**Calculated minimum direct gap, ionisation energy and electron affinity for films with (110) faces**

The table lists minimum direct gap, ionisation energy and electron affinity for 10 films with (110) faces. All values were calculated with TPSS in VASP 6.6.1. Geometries were taken from PBE relaxations done before these calculations.

```
crystal       crystal structure    film  minimum direct gap (eV)  ionisation energy (eV)  electron affinity (eV)
V2Cd2O7(110)               C2/m  11.1 Å                     2.77                    7.22                     4.5
AlP(110)            zinc blende  15.6 Å                     1.74                    5.79                     4.5
SiS2(110)                 I-42d  13.4 Å                     2.66                    6.86                     4.2
HgSe(110)           zinc blende   4.4 Å                     1.22                    5.43                     4.2
GaSb(110)           zinc blende  17.6 Å                     0.47                    4.46                     4.0
Pb2TeS(110)              P4/mmm  12.6 Å                     0.74                    4.56                     3.8
Li3Sb(110)                Fm-3m   9.3 Å                     1.07                    3.81                     2.7
NbN(110)                 I4_1md   5.1 Å                     0.33                    2.86                     2.7
RbAu(110)             CsCl type   8.9 Å                     1.22                    3.64                     2.6
Li2BrCl(110)             P4/mmm  21.4 Å                     5.62                    6.93                     1.3
```

Crystals with a larger minimum direct gap mostly have a higher ionisation energy as well. Against the trend, RbAu(110) has a larger minimum direct gap than Pb2TeS(110), 1.22 eV against 0.74 eV, and an ionisation energy that is lower, 3.64 eV against 4.56 eV. The minimum direct gap ranges from 0.33 eV for NbN(110) to 5.62 eV for Li2BrCl(110).